# Computed density of states near the Fermi level, surface energy and net spin moment per atom for a set of films that contain cobalt

For 8 films that contain cobalt, the density of states near the Fermi level, surface energy and net spin moment per atom listed here were obtained from calculations with PBEsol, carried out in GPAW.

```
crystal	crystal structure	film	DOS within 0.2 eV of the Fermi level (states/eV per atom)	surface energy (J/m²)	net moment per atom (μB)
Fe4Co(110)	I4/m	13.3 Å	0.824	2.99	2.428
FeCo2(0001)	P-3m1	12.1 Å	1.310	2.62	1.918
CoRh(11-20)	R-3m	5.2 Å	1.409	2.65	1.393
Co2NiCu2(001)	Immm	6.2 Å	1.485	3.20	0.886
CoNi4(100)	C2/m	10.6 Å	1.381	2.75	0.872
CoCu(001)	Pmmn	15.0 Å	0.909	2.09	0.757
Co2B(101)	I4/mcm	7.9 Å	1.208	3.14	0.689
Co3Mo(0001)	P6_3/mmc	4.0 Å	1.278	2.90	0.496
```

The net spin moment per atom ranges from 0.496 μB for Co3Mo(0001) to 2.428 μB for Fe4Co(110). Comparison of the surface energy with the net spin moment per atom reveals no consistent tendency in either direction.